**Table of density of states near the Fermi level, work function and surface energy, films with (100) faces**

The table below lists density of states near the Fermi level, work function and surface energy for 16 films with (100) faces, calculated with r2SCAN in VASP.

| crystal | crystal structure | film | DOS within 0.2 eV of the Fermi level (states/eV per atom) | work function (eV) | surface energy (J/m²) |
|---|---|---|---|---|---|
| NbW2Mo3(100) | C2/m | 14.2 Å | 0.63 | 4.084 | 3.90 |
| TaMo2(100) | Fmmm | 7.9 Å | 1.01 | 3.964 | 3.52 |
| Ti5MoN6(100) | C2/m | 4.5 Å | 0.69 | 3.225 | 2.97 |
| TaWN2(100) | Imm2 | 4.3 Å | 0.81 | 4.053 | 2.84 |
| NiIrSi2(100) | Pmn2_1 | 6.9 Å | 0.48 | 4.951 | 2.18 |
| Hf2SiC(100) | Imm2 | 4.6 Å | 0.65 | 3.974 | 1.88 |
| Al2NiPt(100) | I4/mmm | 10.4 Å | 0.38 | 4.832 | 1.47 |
| Pd4S(100) | P-42_1c | 7.7 Å | 0.60 | 4.879 | 1.36 |
| CrO2(100) | P4_2/mnm | 8.8 Å | 0.33 | 6.585 | 1.32 |
| ScPd7As2(100) | I4/mmm | 6.0 Å | 0.47 | 4.377 | 1.32 |
| SrCu2O3(100) | Cmmm | 9.8 Å | 0.54 | 4.223 | 1.02 |
| Cu3Sn(100) | Pmmn | 8.5 Å | 0.31 | 4.668 | 0.98 |
| CaAg(100) | Cmcm | 8.2 Å | 0.62 | 2.851 | 0.73 |
| CsAgF3(100) | I4/mcm | 12.6 Å | 0.23 | 6.407 | 0.36 |
| KHg2(100) | Imma | 10.2 Å | 0.48 | 2.917 | 0.31 |
| GaIn2Te3(100) | C2/m | 12.8 Å | 0.35 | 4.511 | 0.21 |

Surface energy tends to follow density of states near the Fermi level: the entries with a higher density of states near the Fermi level mostly show a higher surface energy. The tendency breaks for CaAg(100) and Al2NiPt(100). Although the density of states near the Fermi level of CaAg(100) (0.62 states/eV per atom) is higher than that of Al2NiPt(100) (0.38 states/eV per atom), the surface energy of CaAg(100) (0.73 J/m²) is lower than that of Al2NiPt(100) (1.47 J/m²). The density of states near the Fermi level of NbW2Mo3(100) (0.63 states/eV per atom) is close to that of CaAg(100) (0.62 states/eV per atom). Their surface energy values, 3.90 J/m² and 0.73 J/m², are not. Mean surface energy: 3.46 J/m² for the 3 crystals that contain molybdenum, 1.23 J/m² for the remaining ones.